Each of the 16 point defects in crystals that contain aluminium in the table has been treated with r2SCAN in the unnamed plane-wave code, and the density of states near the Fermi level and change in volume per atom given there are the results of these calculations.

```
crystal   crystal structure                      defect  DOS within 0.4 eV of the Fermi level (states/eV per atom)  change in volume (%)
Al2Cu                I4/mcm                    12.5% Ti                                                       0.36                  3.26
AlIr              CsCl type                    6.25% Pb                                                       0.49                  2.87
AlNi              CsCl type                    6.25% Hf                                                       0.43                  2.48
AlCo2Si2              P-3m1  Pt-doped, cell of 30 atoms                                                       0.27                  2.29
Al                      hcp                    3.12% In                                                       0.38                  2.16
Al3Ni2                P-3m1  Sn-doped, cell of 30 atoms                                                       0.25                  1.57
TaAl3                I4/mmm  In-doped, cell of 36 atoms                                                       0.17                  1.15
Nb2AlC             P6_3/mmc                    5.56% Sn                                                       0.34                  0.55
AlPt                  P2_13                    6.25% Mn                                                       0.16                  0.53
TaAl5Rh4             P4/mmm  Zn-doped, cell of 40 atoms                                                       0.27                 -0.05
NbAl6W               P4/mmm                    4.17% Zn                                                       0.31                 -0.27
Al2Pt          antifluorite  Ir-doped, cell of 24 atoms                                                       0.39                 -0.28
AlRu              CsCl type  Cr-doped, cell of 32 atoms                                                       0.70                 -0.33
TiAl                 P4/mmm  Ge-doped, cell of 32 atoms                                                       0.78                 -0.40
Ti3Al8W                Amm2   V-doped, cell of 36 atoms                                                       0.48                 -0.77
HfAl3                I4/mmm  Mo-doped, cell of 40 atoms                                                       0.29                 -1.26
```

Within this set, Al2Cu with 12.5% Ti shows the largest change in volume per atom and Mo-doped HfAl3 the smallest. Ordering the crystals by density of states near the Fermi level does not bring any clear order into their values of change in volume per atom.